We list 17 crystals that contain silver in the table below. Each row shows the elastic constant C44, volume per atom and elastic constant C11 of one crystal. These values were computed with PET-OMat-S in UPET.

```
crystal          structure  C44 (GPa)  volume per atom (Å³)  C11 (GPa)
Li2Ag               P6/mmm       9.08                  16.3       49.3
Cd7Ag                Fm-3m       0.73                  21.8       60.7
AgAu2Sn             P4/mmm      21.37                  19.8       91.4
AgPt3           Cu3Au type      81.62                  16.0      235.1
Ni2AgAuPd2Sn2         P3m1      21.18                  18.8       96.7
Li2AgN              P4/mmm      15.32                  16.0       90.0
CoNi4AgSn2             R3m      14.56                  14.0      214.3
AlCu3Ag                R3m      33.36                  13.8      170.8
CdAg             CsCl type      42.18                  19.5       75.0
HfAg3           Cu3Au type      32.27                  19.0      110.6
Al2NiAg            Heusler      60.96                  14.1      148.0
Ag5Bi                  R32      21.71                  20.0       85.3
TiAlAgRu             I-4m2      58.55                  15.4      181.6
TiCu2AgW              I4mm      78.71                  14.7      214.6
Cu2Ag          cubic Laves      47.34                  14.0      153.4
AgPd2Ge            Heusler       4.14                  16.0      121.8
Zr3Ag4Ge2            P-62m      66.17                  18.9      168.7
```

Where the volume per atom is larger, the elastic constant C11 is usually lower. AgPt3 and Cu2Ag form an exception. AgPt3 has the larger volume per atom of the two, with 16.0 Å³ against 14.0 Å³. Its elastic constant C11, however, is higher, with 235.1 GPa against 153.4 GPa.

The calculations do not settle whether all of these crystals can be made. Some of them are purely hypothetical.